**Table of mean nearest-neighbour distance and band gap for sheets that contain nitrogen**

This table gives calculated mean nearest-neighbour distance and band gap for 9 sheets that contain nitrogen. The method is PBEsol, and the program is VASP 6.6.1.

\begin{tabular}{lrr}
\hline
crystal & mean nearest-neighbour distance (Å) & band gap (eV) \\
\hline
NbInBr2N2 & 2.26 & 1.29 \\
Y2CIBrN & 2.18 & 0.00 \\
BiAsN2F2 & 1.82 & 2.40 \\
La2CIBrN & 2.28 & 0.00 \\
Sc4NCl4O & 2.35 & 0.00 \\
Ge4NClF4 & 1.97 & 2.98 \\
ZrIN & 2.45 & 0.69 \\
Al3P2N & 1.96 & 1.88 \\
Ge4Br4NCl & 2.25 & 2.02 \\
\hline
\end{tabular}

The mean nearest-neighbour distance and the band gap tend to move in opposite directions: a larger mean nearest-neighbour distance usually comes with a smaller band gap. The tendency does not hold for NbInBr2N2 and Y2CIBrN. The mean nearest-neighbour distance of NbInBr2N2 is larger (2.26 Å against 2.18 Å), but its band gap is larger (1.29 eV against 0.00 eV). ZrIN and La2CIBrN also break the trend. The mean nearest-neighbour distance of ZrIN is larger (2.45 Å vs. 2.28 Å), but its band gap is larger (0.69 eV vs. 0.00 eV). For NbInBr2N2 and La2CIBrN, the mean nearest-neighbour distances almost match at 2.26 Å and 2.28 Å, yet the band gaps are clearly apart, 1.29 eV against 0.00 eV.